All values below come from HSE06 calculations in VASP and give the electron affinity and band gap of 16 films with (11-20) faces. These calculations use structures relaxed earlier with PBEsol.

```
crystal            crystal structure                     film  electron affinity (eV)  band gap (eV)
Li2BrCl(11-20)                  P3m1                    8.0 Å                     1.6          6.532
Tl2BrCl(11-20)                  R-3m                    4.5 Å                     1.9          4.517
ZnS(11-20)                  wurtzite                    7.6 Å                     2.9          3.985
SrCeO3(11-20)                   P3m1                    3.8 Å                     1.5          3.823
CuScO2(11-20)                      –  10 Å, Sc at the surface                     1.4          3.499
Mg4TeSeS2(11-20)                P3m1                    8.4 Å                     3.0          3.361
ZnBe3Se2S2(11-20)                R3m                    5.4 Å                     3.8          2.850
MgCdTe2(11-20)                   R3m                    6.9 Å                     3.3          2.645
NaBiS2(11-20)                   R-3m                    8.0 Å                     2.7          2.545
ZnHgSeS(11-20)                  P3m1                    6.0 Å                     3.8          2.522
Cd2TeS(11-20)                   P3m1                    8.7 Å                     3.6          2.428
HgCdTe2(11-20)                   R3m                    4.6 Å                     3.3          2.312
Ge2SnSe3(11-20)                 P3m1                    4.0 Å                     3.6          1.552
AgBiS2(11-20)                   R-3m                    6.2 Å                     4.3          1.289
SrCaAl4Si4(11-20)                  –   8 Å, Sr at the surface                     2.9          0.704
GaBP2(11-20)                    P3m1                    5.2 Å                     5.1          0.655
```

The electron affinity ranges from 1.4 eV for CuScO2(11-20) to 5.1 eV for GaBP2(11-20). Across the table, band gaps and electron affinities mostly move in opposite directions. Not every pair follows the rule. The band gap of ZnBe3Se2S2(11-20) is larger than that of SrCaAl4Si4(11-20), 2.850 eV against 0.704 eV, yet its electron affinity, 3.8 eV, is larger than that of SrCaAl4Si4(11-20), 2.9 eV.